**Calculated lattice parameter a and effective electron mass of crystals of space group Immm that contain fluorine**

This memo covers 7 crystals of space group Immm that contain fluorine. Their lattice parameter a and effective electron mass were calculated with Quantum ESPRESSO using PBEsol, and the results are tabulated below.

| crystal | a (Å) | electron mass (mₑ) |
|---|---|---|
| Ca2BeF6 | 4.2528 | 0.601 |
| Sr2CaF6 | 3.9977 | 0.520 |
| Cd2HgF6 | 3.8484 | 0.347 |
| Ca2ZnF6 | 3.7642 | 0.607 |
| Ca2MgF6 | 3.7554 | 0.538 |
| Na2LiF3 | 3.1137 | 0.616 |
| NaLi2F3 | 2.9478 | 0.710 |

On the whole, crystals with a larger effective electron mass have a smaller lattice parameter a. Ca2BeF6 and Cd2HgF6 are an exception: the effective electron mass of Ca2BeF6 is larger (0.601 mₑ against 0.347 mₑ), but its lattice parameter a of 4.2528 Å is larger than that of Cd2HgF6 (3.8484 Å). For the 4 entries that contain calcium, the mean lattice parameter a is 3.9425 Å. The remaining entries have a mean of 3.3033 Å. The lattice parameter a ranges from 2.9478 Å for NaLi2F3 to 4.2528 Å for Ca2BeF6.